Unnamed-code calculations with r2SCAN provided the work function, mean nearest-neighbour distance and density of states near the Fermi level of the 12 films that contain silicon in the table.

| crystal | crystal structure | film | work function (eV) | mean nearest-neighbour distance (Å) | DOS within 0.2 eV of the Fermi level (states/eV per atom) |
|---|---|---|---|---|---|
| NiPtSi2(010) | Pmc2_1 | 17.6 Å | 4.7 | 2.315 | 0.408 |
| FeSi(110) | CsCl type | 13.5 Å | 5.0 | 2.328 | 0.281 |
| Ni2Pd3PtSi3(010) | Amm2 | 15.8 Å | 4.7 | 2.342 | 0.262 |
| CaCo2Si2(100) | I4/mmm | 5.8 Å | 4.1 | 2.373 | 0.756 |
| HfVSi4(010) | Amm2 | 7.1 Å | 4.7 | 2.463 | 0.354 |
| Ti3V2Si10(001) | – | 11 Å, V at the surface | 4.1 | 2.464 | 0.521 |
| TiTaSi4(100) | Amm2 | 8.8 Å | 4.6 | 2.470 | 0.448 |
| W3MoSi8(010) | Cmmm | 3.9 Å | 4.5 | 2.490 | 0.999 |
| LaRhSi(001) | P2_13 | 9.5 Å | 3.2 | 2.499 | 0.706 |
| TiSi2(001) | – | 11 Å, Ti at the surface | 3.7 | 2.511 | 0.516 |
| ZrTiSi2(100) | P2_1/m | 10.3 Å | 3.5 | 2.554 | 0.520 |
| TiWSi2(010) | – | 8 Å, W at the surface | 4.2 | 2.635 | 0.618 |

Where the mean nearest-neighbour distance is larger, the work function is mostly smaller. Although TiTaSi4(100) has a larger mean nearest-neighbour distance than CaCo2Si2(100) (2.470 Å and 2.373 Å), its work function of 4.6 eV is larger than the 4.1 eV of CaCo2Si2(100). The work function ranges from 3.2 eV for LaRhSi(001) to 5.0 eV for FeSi(110).